The change in volume per atom, substitution energy and distance to the site's neighbours of lead-doped crystals

My calculations with MACE-MPA-0+D3(BJ) in MACE gave the change in volume per atom, substitution energy and distance to the site's neighbours of the 9 lead-doped crystals shown in the table.

```
crystal,crystal structure,defect,change in volume (%),substitution energy (eV),mean distance to neighbours (Å)
InSb,zinc blende,"Pb-doped, cell of 32 atoms",0.898,0.727,2.94
InAlN2,P3m1,"Pb-doped, cell of 36 atoms",0.996,1.827,2.20
NaLiNb2O6,R3,"Pb-doped, cell of 40 atoms",4.626,2.070,2.53
AlGa2In3P6,Cm,"Pb-doped, cell of 36 atoms",2.182,1.607,2.70
AlPO4,C222_1,"Pb-doped, cell of 24 atoms",12.787,6.168,2.28
Zn2GaNO2,Cmc2_1,"Pb-doped, cell of 36 atoms",3.204,3.230,2.26
AlAgO2,Pna2_1,"Pb-doped, cell of 32 atoms",4.594,6.287,2.15
Sb4Te5Se,R-3m,"Pb-doped, cell of 30 atoms",0.806,-0.338,3.10
GaInO3,R32,"Pb-doped, cell of 40 atoms",2.871,2.883,2.23
```

The change in volume per atom ranges from 0.806 % for Pb-doped Sb4Te5Se to 12.787 % for Pb-doped AlPO4. When I compared the substitution energy with the change in volume per atom, a higher substitution energy was most of the time linked to a larger change in volume per atom. For Pb-doped Zn2GaNO2 and Pb-doped NaLiNb2O6, the relation is reversed. The substitution energy of Pb-doped Zn2GaNO2 is higher (3.230 eV against 2.070 eV), but its change in volume per atom is smaller (3.204 % against 4.626 %). Pb-doped AlPO4 and Pb-doped AlAgO2 have nearly the same substitution energy (6.168 eV and 6.287 eV), but their changes in volume per atom are clearly different, at 12.787 % and 4.594 %. Averaged over the 5 crystals that contain oxygen, the change in volume per atom is 5.616 %. For the remaining crystals the average is 1.220 %. The defect energies are for neutral defects, with atoms taken from or added to the pure elements.